Crystals of space group P3m1: computed minimum optical phonon frequency, volume per atom and maximum zone-centre phonon frequency without LO shift

We calculated the minimum optical phonon frequency, volume per atom and maximum zone-centre phonon frequency without LO shift of 9 crystals of space group P3m1. The method was PET-MAD-S 1.6+D3(BJ), and the program was UPET. The results are in the table. Unlike the other columns, the mean atomic mass was not computed. It was derived from the formula.

| crystal | min. optical phonon at Γ (cm⁻¹) | volume per atom (Å³) | max. phonon at Γ, no LO shift (cm⁻¹) | mean atomic mass (u) |
|---|---|---|---|---|
| Si3GeC4 | 155 | 10.6 | 896.0 | 25.6 |
| Zn3BeS4 | 60 | 18.0 | 608.9 | 41.7 |
| Mg3Se2S | 49 | 24.7 | 373.6 | 43.8 |
| TiSnS4 | 29 | 21.3 | 386.4 | 49.1 |
| Al2SbAs | 62 | 25.8 | 357.2 | 62.7 |
| HfSn4Se2S8 | 14 | 23.5 | 361.8 | 71.2 |
| Zn2TeS | 56 | 23.5 | 298.8 | 72.6 |
| GaIn3Se4 | 18 | 28.2 | 261.5 | 91.3 |
| YGaSb2 | −33 | 34.7 | 194.0 | 100.5 |

We saw a tendency in the table. Where the maximum zone-centre phonon frequency without LO shift was higher, the volume per atom was mostly smaller. The tendency failed for Mg3Se2S and Zn2TeS. Mg3Se2S had a higher maximum zone-centre phonon frequency without LO shift (373.6 cm⁻¹ against 298.8 cm⁻¹). But its volume per atom of 24.7 Å³ was larger than the 23.5 Å³ of Zn2TeS. The volume per atom was largest for YGaSb2 (34.7 Å³) and smallest for Si3GeC4 (10.6 Å³). A negative phonon frequency in the table was not a real negative value. It stood for an imaginary frequency. Imaginary frequencies indicated that the structure was unstable in this form.